# Crystals that contain sulfur, calculated mean nearest-neighbour distance and band gap

The mean nearest-neighbour distance and band gap of 9 crystals that contain sulfur were calculated with LDA in VASP 6.6.1 and are listed below. Unlike the other columns, the mean atomic mass is not a result of the calculations but of the formula.

| crystal | mean nearest-neighbour distance (Å) | band gap (eV) | mean atomic mass (u) |
|---|---|---|---|
| HgPbSeS (P3m1) | 2.63 | 0.3 | 129.71 |
| ZnHg6S7 (I-4m2) | 2.48 | 0.0 | 106.67 |
| VTl2CS (P-6m2) | 2.42 | 0.0 | 100.75 |
| BeCd3Hg3S7 (R3m) | 2.41 | 0.2 | 83.75 |
| ZnHgS2 (R-3m) | 2.55 | 0.0 | 82.52 |
| WMoSeS3 (Cm) | 2.40 | 0.8 | 75.82 |
| GeSnSeS (P4/mmm) | 2.79 | 0.0 | 75.59 |
| Zr2TeSO2 (P2_1) | 2.28 | 1.4 | 62.35 |
| Zn3CdS4 (P-43m) | 2.33 | 1.7 | 54.60 |

In most cases, the crystal with the larger mean nearest-neighbour distance has the smaller band gap. HgPbSeS and VTl2CS go against this. HgPbSeS has the larger mean nearest-neighbour distance (2.63 Å against 2.42 Å), yet its band gap is larger: 0.3 eV against 0.0 eV.

Some of these crystals exist only on paper, and calculations of this kind do not show which of them can be made.